# The mean nearest-neighbour distance, net spin moment per atom and Fermi velocity of crystals of two elements

This table holds calculated mean nearest-neighbour distance, net spin moment per atom and Fermi velocity for 11 crystals of two elements. The method was PBEsol, run in VASP 6.6.1.

```
crystal   structure  mean nearest-neighbour distance (Å)  net moment per atom (μB)  mean Fermi velocity (×10⁵ m/s)
InNi3    Cu3Au type                                2.605                      0.16                             2.3
Ti3Ga         Fm-3m                                2.733                      0.34                             2.1
Fe3W     Cu3Au type                                2.525                      0.45                             3.0
ErTl3    Cu3Au type                                3.321                      0.62                             1.9
TmAs      rock salt                                2.856                      0.80                             0.8
CrGe       P6_3/mmc                                2.374                      0.99                             2.2
FeNi         P4/nmm                                2.442                      1.46                             3.0
FePd           P3m1                                2.586                      1.56                             2.8
HoSb      rock salt                                3.064                      1.88                             0.3
MnAg      CsCl type                                2.735                      2.03                             5.4
SmCd      CsCl type                                3.302                      2.97                             0.8
```

The net spin moment per atom is largest for SmCd and smallest for InNi3. The values are 2.97 μB and 0.16 μB. No clear trend links the mean nearest-neighbour distance to the net spin moment per atom in these crystals.